Using Quantum ESPRESSO with PBE, we computed volume per atom and density for 8 crystals that contain tungsten. The values follow. The mean atomic mass is taken from the formula rather than computed.

| crystal | mean atomic mass (u) | volume per atom (Å³) | density (g/cm³) |
|---|---|---|---|
| Ta3WO8 (Cmmm) | 71.22 | 11.756 | 10.06 |
| NbWSi (P-62m) | 101.61 | 15.548 | 10.85 |
| TaW6 (Fmmm) | 183.43 | 16.358 | 18.62 |
| ZrW2 (cubic Laves) | 152.97 | 18.693 | 13.59 |
| TaW5 (Cmmm) | 183.36 | 16.411 | 18.55 |
| NbW2 (CdI2 type) | 153.53 | 16.641 | 15.32 |
| NbWSi4 (Cmmm) | 64.85 | 14.188 | 7.59 |
| W3SO12 (Pmmm) | 48.47 | 12.700 | 6.34 |

Broadly, a crystal with a higher mean atomic mass also has a larger volume per atom. Compared with ZrW2, TaW6 has a higher mean atomic mass (183.43 u, 152.97 u) and still a smaller volume per atom (16.358 Å³, 18.693 Å³). Of all entries, ZrW2 has the largest volume per atom, at 18.693 Å³, and Ta3WO8 the smallest, at 11.756 Å³.